# Calculated electron affinity, band gap and ionisation energy for films with (010) faces that contain oxygen

For each of 10 films with (010) faces that contain oxygen, the table gives the electron affinity, band gap and ionisation energy as calculated with HSE06 in VASP. For the structures, I used the result of a relaxation with PBE done before these runs.

| crystal | crystal structure | film | electron affinity (eV) | band gap (eV) | ionisation energy (eV) |
|---|---|---|---|---|---|
| SiCO4(010) | – | 8 Å, O at the surface | 2.3 | 7.58 | 9.925 |
| SiGeO4(010) | P2_12_12 | 4.7 Å | 3.6 | 5.49 | 9.101 |
| SnO2(010) | Pbcn | 11.7 Å | 6.1 | 2.44 | 8.495 |
| NbVO5(010) | Cm | 9.3 Å | 4.7 | 3.14 | 7.856 |
| ZrTiO4(010) | P2_12_12 | 10.3 Å | 3.3 | 4.43 | 7.735 |
| Ge2N2O(010) | Cmc2_1 | 5.8 Å | 4.5 | 2.76 | 7.234 |
| SiGeN2O(010) | Cm | 4.5 Å | 5.2 | 1.87 | 7.114 |
| Si2SeC2O7(010) | – | 8 Å, Se at the surface | 3.2 | 3.58 | 6.768 |
| Mg3ZnO4(010) | C2/m | 7.6 Å | 2.9 | 2.74 | 5.661 |
| AlInCu2O4(010) | C2/m | 7.7 Å | 4.1 | 1.29 | 5.409 |

Of the crystals in the table, SiCO4(010) has the largest band gap, at 7.58 eV, and AlInCu2O4(010) has the smallest band gap, at 1.29 eV. Crystals with a larger band gap mostly have a higher ionisation energy as well. Si2SeC2O7(010) does not follow this: its band gap is larger than that of SnO2(010) (3.58 eV against 2.44 eV), yet its ionisation energy is lower (6.768 eV against 8.495 eV). I split the table into the 4 crystals that contain silicon and the others. The mean band gap is 4.63 eV in the first group and 2.80 eV in the second.